In the table below are the band gap and electron affinity of 8 films that contain sulfur. These values were not taken from elsewhere but calculated by us with LDA in PySCF 2.15.1. The structures used here were relaxed beforehand with PBE.

\begin{tabular}{lrrrr}
\hline
crystal & crystal structure & film & band gap (eV) & electron affinity (eV) \\
\hline
Pb4SeS3(10-10) & R-3m & 6.2 Å & 0.4 & 4.57 \\
Pb2TeS(11-20) & R-3m & 4.4 Å & 1.4 & 3.73 \\
Sn2SeS(100) & Pmn2\_1 & 6.2 Å & 0.8 & 4.62 \\
SnSeS(110) & Imma & 13.5 Å & 0.3 & 5.65 \\
SnPbSeS(11-20) & R3m & 6.4 Å & 0.4 & 4.35 \\
SnPb2Se2S(11-20) & P3m1 & 8.6 Å & 0.9 & 3.97 \\
Al2SeS(100) & Pmn2\_1 & 9.4 Å & 1.0 & 4.19 \\
Ge2SnTe2S(010) & Cm & 6.3 Å & 0.6 & 4.43 \\
\hline
\end{tabular}

The largest electron affinity in the table belongs to SnSeS(110) (5.65 eV), and the smallest to Pb2TeS(11-20) (3.73 eV). Looking across the table, the band gap and the electron affinity mostly move in opposite directions, so that a larger band gap usually comes with a smaller electron affinity.

The comparison between Sn2SeS(100) and SnPbSeS(11-20) runs the other way. Although the band gap of Sn2SeS(100) is larger, at 0.8 eV against 0.4 eV, its electron affinity is larger, at 4.62 eV against 4.35 eV. On average, the electron affinity is 4.16 eV among the 4 crystals that contain lead, compared with 4.72 eV among the rest of the table.